**Calculated density and mean nearest-neighbour distance of crystals of two elements**

For 18 crystals of two elements, the table gives the density and mean nearest-neighbour distance as obtained from optB86b-vdW calculations carried out with VASP 6.6.1. The column with the mean atomic mass is taken from the formula of each crystal rather than computed.

```
crystal	structure	density (g/cm³)	mean atomic mass (u)	mean nearest-neighbour distance (Å)
TaTe4	P4/mcc	7.8	138	2.8915
Hf5Ga3	P6_3/mcm	11.9	138	2.7519
ZnAu	CsCl type	13.8	131	2.7365
HfMo2	cubic Laves	11.6	123	2.8129
CdTe	P3_121	6.4	120	2.8633
Zn2Pb	P6_3/mmc	9.2	113	2.8987
HfSe2	CdI2 type	7.5	112	2.6740
WC	WC type	15.5	98	2.2041
BaSe3	Cmcm	4.8	94	2.6172
GeSe2	CdI2 type	5.5	77	2.5958
CdS	wurtzite	4.7	72	2.5460
WO3	P6/mmm	6.3	58	1.9131
Fe2Ni	Cmme	8.6	57	2.4152
Si3Ge5	P1	4.5	56	2.4207
Si3Ge5	Amm2	3.9	56	2.4270
MnFe	CsCl type	8.5	55	2.4147
Ti2Ni	antifluorite	5.3	51	2.5110
TcO2	I4_1/amd	5.8	43	1.9831
```

There is a general tendency in the table for the mean nearest-neighbour distance to be larger when the mean atomic mass is higher. The trend does not hold for WC and Ti2Ni. With 98 u, WC has the higher mean atomic mass (against 51 u for Ti2Ni), but its mean nearest-neighbour distance is smaller: 2.2041 Å against 2.5110 Å. With 58 u and 57 u, WO3 and Fe2Ni are close in mean atomic mass, yet their mean nearest-neighbour distance is 1.9131 Å and 2.4152 Å respectively.